The table lists mean nearest-neighbour distance and work function for 12 films with (11-20) faces that contain nitrogen, calculated with PBEsol in Quantum ESPRESSO.

| crystal | crystal structure | film | mean nearest-neighbour distance (Å) | work function (eV) |
|---|---|---|---|---|
| MgReN2(11-20) | P6_3/mmc | 5.8 Å | 2.0104 | 4.33 |
| Al2PN(11-20) | R-3m | 6.3 Å | 2.0122 | 4.44 |
| Ta2CN(11-20) | P3m1 | 9.7 Å | 2.0171 | 4.00 |
| WMoN2(11-20) | P-6m2 | 4.3 Å | 2.0714 | 4.33 |
| HfWN2(11-20) | P-6m2 | 5.8 Å | 2.0819 | 4.15 |
| ZrMoN2(11-20) | P-6m2 | 8.9 Å | 2.1004 | 3.77 |
| TaN(11-20) | WC type | 7.3 Å | 2.1325 | 4.47 |
| ZrNbCN(11-20) | P3m1 | 9.4 Å | 2.1443 | 3.65 |
| Ca6Mg4N5(11-20) | – | 9 Å, Mg at the surface | 2.1444 | 3.25 |
| Hf2CN(11-20) | R-3m | 8.1 Å | 2.1743 | 3.31 |
| ZrHf3N4(11-20) | R-3m | 4.8 Å | 2.1896 | 3.62 |
| Ca2N(11-20) | R-3m | 10.7 Å | 2.2709 | 2.36 |

Crystals with a larger mean nearest-neighbour distance tend to have a smaller work function. An exception is TaN(11-20): its mean nearest-neighbour distance is larger than that of Ta2CN(11-20) (2.1325 Å against 2.0171 Å), but its work function is larger (4.47 eV against 4.00 eV). The largest mean nearest-neighbour distance in the table belongs to Ca2N(11-20) (2.2709 Å), the smallest mean nearest-neighbour distance to MgReN2(11-20) (2.0104 Å).